The table below lists the electron affinity and band gap of 12 films with (11-20) faces, calculated with PBE+rVV10L in VASP 6.6.1. Before these calculations, the structures were relaxed with PBEsol.

| crystal | crystal structure | film | electron affinity (eV) | band gap (eV) |
|---|---|---|---|---|
| MgSnN2(11-20) | R3m | 6.8 Å | 4.680 | 0.420 |
| Sn3Te2Se(11-20) | P-3m1 | 8.7 Å | 4.026 | 0.443 |
| SiC3(11-20) | R3m | 5.6 Å | 4.657 | 0.457 |
| InN(11-20) | wurtzite | 7.1 Å | 4.869 | 0.524 |
| SrMg4PbC2O2(11-20) | – | 8 Å, Pb at the surface | 3.402 | 0.528 |
| PtTeS(11-20) | P3m1 | 3.8 Å | 3.897 | 0.659 |
| ZrSiC2(11-20) | R3m | 6.6 Å | 2.941 | 0.742 |
| BeGeAs2(11-20) | R3m | 3.8 Å | 4.418 | 0.892 |
| InAlN2(11-20) | P3m1 | 9.9 Å | 4.319 | 1.022 |
| Pb2SeS(11-20) | P3m1 | 10.1 Å | 2.977 | 1.420 |
| MgTiBi2O6(11-20) | R-3 | 11.3 Å | 3.717 | 1.970 |
| Ge(11-20) | P6_3/mmc | 4.0 Å, H-capped | 2.707 | 2.688 |

Taken as a whole, the table shows a tendency for the band gap to be smaller in crystals whose electron affinity is larger. InAlN2(11-20) goes against this trend. Its electron affinity is larger than that of SrMg4PbC2O2(11-20), 4.319 eV against 3.402 eV. Yet its band gap is larger, 1.022 eV against 0.528 eV. Of all entries, Ge(11-20) has the smallest electron affinity at 2.707 eV, and InN(11-20) the largest at 4.869 eV.